# Films with (010) faces and their surface energy, mean nearest-neighbour distance and density of states near the Fermi level

Below you'll find surface energy, mean nearest-neighbour distance and density of states near the Fermi level for 10 films with (010) faces. These are calculated values. I used the unnamed code with PBE.

```
crystal           crystal structure    film  surface energy (J/m²)  mean nearest-neighbour distance (Å)  DOS within 0.2 eV of the Fermi level (states/eV per atom)
Si2Ge3Sn2C(010)                  Cm   9.7 Å                    0.4                                 2.25                                                      0.326
HfNbO4(010)                    Pmmn   3.6 Å                    0.7                                 1.99                                                      0.215
Si3Ge3Sn2C2(010)                 Cm   7.5 Å                    0.7                                 2.09                                                      0.166
Ru2SbP(010)                  Pmn2_1  12.9 Å                    1.3                                 2.42                                                      0.736
TiNbSiGe(010)                    Cm   9.1 Å                    1.7                                 2.58                                                      0.543
TiTaAl4(010)                   Amm2   5.9 Å                    1.8                                 2.76                                                      0.640
Al6CoNi3Ru2(010)               Cmmm  12.5 Å                    1.8                                 2.48                                                      0.449
Fe2NiPt(010)                   C2/m   8.0 Å                    2.0                                 2.49                                                      0.964
WMoSi3Ge(010)                  Amm2   6.9 Å                    2.0                                 2.55                                                      0.668
ZrHfSi2(010)                 Pmc2_1  15.9 Å                    2.3                                 2.58                                                      0.586
```

Mean nearest-neighbour distance and surface energy tend to go together. Where the mean nearest-neighbour distance is larger, the surface energy is usually higher too. It doesn't hold for every pair. TiNbSiGe(010) has a mean nearest-neighbour distance of 2.58 Å and Fe2NiPt(010) one of 2.49 Å. Still, the surface energy of TiNbSiGe(010) (1.7 J/m²) is lower than that of Fe2NiPt(010) (2.0 J/m²). HfNbO4(010) has the smallest mean nearest-neighbour distance here, 1.99 Å. At the other end is TiTaAl4(010), with 2.76 Å.